## Crystals of space group P4/mmm compared by mean nearest-neighbour distance and density

Here we compare 14 crystals of space group P4/mmm by their mean nearest-neighbour distance and density. The values are not measured but calculated, with PBEsol in VASP. The mean atomic mass follows from the formula of each crystal and is not among the calculated results.

```
crystal     mean atomic mass (u)  mean nearest-neighbour distance (Å)  density (g/cm³)
YH2F                        27.5                               2.1249            2.369
Sc4AlGaN6                   30.0                               2.1236            4.731
Y2Sc5GaN8                   36.5                               2.2160            5.113
Sr2CoCuO6                   39.4                               2.0317            5.923
MgSnO2                      43.8                               2.2412            5.435
HfTi2MoN4                   53.3                               2.1080            8.789
Ba3ZrNb2O9                  55.5                               2.2179            6.601
BaTi2PbS6                   63.3                               2.5531            4.955
Zr2Fe4SnC                   67.1                               2.5259            8.646
Ba2ZnHgO4                   75.6                               2.1713            6.844
TiTa2Co9                    78.3                               2.5080           11.470
CsSnI2Cl                   108.2                               3.1634            4.260
AgHg2N                     130.8                               2.2557            8.937
Tl2BiSb                    184.9                               3.3496           10.566
```

The mean nearest-neighbour distance ranges from 2.0317 Å for Sr2CoCuO6 to 3.3496 Å for Tl2BiSb. There is a tendency for mean atomic mass and mean nearest-neighbour distance to go together: a higher mean atomic mass generally comes with a larger mean nearest-neighbour distance. An exception is Sr2CoCuO6: its mean atomic mass is higher than that of YH2F (39.4 u against 27.5 u), yet its mean nearest-neighbour distance is smaller (2.0317 Å against 2.1249 Å). The comparison of HfTi2MoN4 with Y2Sc5GaN8 provides a further case. For HfTi2MoN4 the mean atomic mass is 53.3 u, which is higher than the 36.5 u found for Y2Sc5GaN8, and yet the mean nearest-neighbour distance of HfTi2MoN4, at 2.1080 Å, is smaller than that of Y2Sc5GaN8, at 2.2160 Å.